### Summary of estimated Vickers hardness, volume per atom, minimum optical phonon frequency and transverse speed of sound across crystals of space group Cm

The table below gives the estimated Vickers hardness, volume per atom, minimum optical phonon frequency and transverse speed of sound of 10 crystals of space group Cm, all calculated with PET-MAD-S 1.6 in UPET 0.3.1.

| crystal | estimated Vickers hardness (GPa) | volume per atom (Å³) | min. optical phonon at Γ (cm⁻¹) | transverse speed of sound (km/s) |
|---|---|---|---|---|
| Si4GeC5 | 25.8 | 10.7 | 212 | 6.7 |
| Al4Ga2AsN5 | 15.2 | 12.2 | 109 | 4.8 |
| B4SbAsP2 | 18.2 | 13.7 | 136 | 5.1 |
| Ge9C | 7.5 | 20.3 | 75 | 3.0 |
| Ga7AsP6 | 7.2 | 20.6 | 73 | 3.3 |
| Al5GaAs3P3 | 6.5 | 21.7 | 65 | 3.6 |
| Al4As3P | 6.3 | 22.3 | 79 | 3.5 |
| Al6As5P | 6.2 | 22.5 | 76 | 3.4 |
| In8AsP7 | 4.4 | 26.0 | 51 | 2.5 |
| AlGa2In3Sb6 | 3.6 | 32.0 | 36 | 2.1 |

On the whole, crystals with a higher minimum optical phonon frequency also have a higher transverse speed of sound, though not without exceptions. The trend breaks down for Ge9C and Al5GaAs3P3. Although Ge9C has the higher minimum optical phonon frequency of the two (75 cm⁻¹ and 65 cm⁻¹), its transverse speed of sound is lower than that of Al5GaAs3P3 (3.0 km/s and 3.6 km/s). Si4GeC5 has the highest minimum optical phonon frequency in the table, at 212 cm⁻¹, and AlGa2In3Sb6 the lowest, at 36 cm⁻¹.